# Table of density of states near the Fermi level and work function for films with (100) faces

Calculations with optB88-vdW in VASP gave the density of states near the Fermi level and work function listed here for 12 films with (100) faces. Structures used here come from an earlier relaxation with PBEsol.

| crystal | crystal structure | film | DOS within 0.2 eV of the Fermi level (states/eV per atom) | work function (eV) |
|---|---|---|---|---|
| Ta2NbC3(100) | C2/m | 13.3 Å | 0.26 | 3.9 |
| AgIrSi2(100) | Pmn2_1 | 7.1 Å | 0.27 | 4.8 |
| InHg2(100) | I4/mmm | 9.2 Å | 0.37 | 4.4 |
| HfNiSi2(100) | Pmn2_1 | 7.7 Å | 0.38 | 4.3 |
| LaSbTe(100) | P4/nmm | 10.9 Å | 0.45 | 4.6 |
| HfTiSi3Ge(100) | C2 | 8.6 Å | 0.47 | 4.3 |
| PtIrSiGe(100) | Pmn2_1 | 7.2 Å | 0.53 | 5.1 |
| HfTiSi2(100) | Pmn2_1 | 7.4 Å | 0.62 | 4.0 |
| NbAl3(100) | I4/mmm | 5.7 Å | 0.69 | 4.6 |
| TiSi2(100) | Fddd | 6.0 Å | 0.72 | 4.2 |
| CoAg2Sn(100) | P4/nmm | 6.1 Å | 0.89 | 4.6 |
| TaMo(100) | Cmmm | 11.2 Å | 1.17 | 4.2 |

No clear connection between the density of states near the Fermi level and the work function appears in these data.